In what follows, 9 films that contain silicon are compared by their surface energy and work function, all calculated with r2SCAN in the unnamed code.

| crystal | crystal structure | film | surface energy (J/m²) | work function (eV) |
|---|---|---|---|---|
| SrSi2(001) | P4_132 | 9.8 Å | 0.94 | 3.6 |
| ThPt2Si2(100) | P4/nmm | 6.4 Å | 1.57 | 4.2 |
| WMoSi3Ge(010) | Amm2 | 6.9 Å | 2.21 | 4.3 |
| TiTaSi4(100) | Amm2 | 5.3 Å | 2.04 | 4.7 |
| TiSi(100) | Pnma | 16.3 Å | 2.48 | 2.9 |
| Pd5PtSi3(010) | Amm2 | 11.1 Å | 1.55 | 4.7 |
| TiFe2Si(110) | Heusler | 9.9 Å | 3.03 | 4.4 |
| W2MoSi5Ge(010) | Cm | 4.6 Å | 2.17 | 4.6 |
| CoIrSiGe(100) | P2_1 | 9.4 Å | 1.27 | 4.6 |

Here the surface energy and the work function appear to vary independently of each other.